## Band gap, electron affinity and ionisation energy for a set of films that contain zirconium

The table lists band gap, electron affinity and ionisation energy for 12 films that contain zirconium. All values were obtained from HSE06@PBE calculations in GPAW. All structures had previously been relaxed at the LDA level.

<table>
<tr><th>crystal</th><th>crystal structure</th><th>film</th><th>band gap (eV)</th><th>electron affinity (eV)</th><th>ionisation energy (eV)</th></tr>
<tr><td>ZrSnS4(110)</td><td>Imma</td><td>7.6 Å</td><td>1.9</td><td>4.80</td><td>6.70</td></tr>
<tr><td>Zr2TeSO2(100)</td><td>P2_1</td><td>5.8 Å</td><td>2.0</td><td>3.47</td><td>5.50</td></tr>
<tr><td>ZrPbS3(010)</td><td>Pnma</td><td>5.6 Å</td><td>2.6</td><td>3.47</td><td>6.03</td></tr>
<tr><td>Zr2SN2(11-20)</td><td>P6_3/mmc</td><td>7.1 Å</td><td>2.7</td><td>3.53</td><td>6.22</td></tr>
<tr><td>ZrSO(001)</td><td>P2_13</td><td>5.6 Å</td><td>3.5</td><td>2.53</td><td>6.01</td></tr>
<tr><td>ZrSi3O8(100)</td><td>Cmmm</td><td>8.9 Å</td><td>4.0</td><td>4.00</td><td>8.00</td></tr>
<tr><td>CaZrO3(11-20)</td><td>P3m1</td><td>5.3 Å</td><td>4.9</td><td>1.35</td><td>6.27</td></tr>
<tr><td>ZrHfO4(010)</td><td>Pc</td><td>5.0 Å</td><td>5.3</td><td>3.08</td><td>8.38</td></tr>
<tr><td>Li2ZrMoO6(11-20)</td><td>R-3</td><td>5.1 Å</td><td>5.3</td><td>2.82</td><td>8.15</td></tr>
<tr><td>ZrO2(100)</td><td>Pca2_1</td><td>5.2 Å</td><td>5.7</td><td>2.88</td><td>8.56</td></tr>
<tr><td>ZrSiO4(110)</td><td>I4_1/amd</td><td>4.6 Å</td><td>6.0</td><td>3.00</td><td>9.01</td></tr>
<tr><td>Cs2ZrF6(10-10)</td><td>P-3m1</td><td>21.4 Å</td><td>8.5</td><td>0.54</td><td>9.05</td></tr>
</table>

Where the band gap is larger, the ionisation energy is usually higher too. An exception is ZrSO(001), whose band gap of 3.5 eV exceeds that of ZrSnS4(110) (1.9 eV), yet whose ionisation energy (6.01 eV) is lower than that of ZrSnS4(110) (6.70 eV). On average, ionisation energy is 6.09 eV for the 5 crystals that contain sulfur and 8.20 eV for the rest. Across the set, ionisation energy spans 5.50 eV (Zr2TeSO2(100)) to 9.05 eV (Cs2ZrF6(10-10)).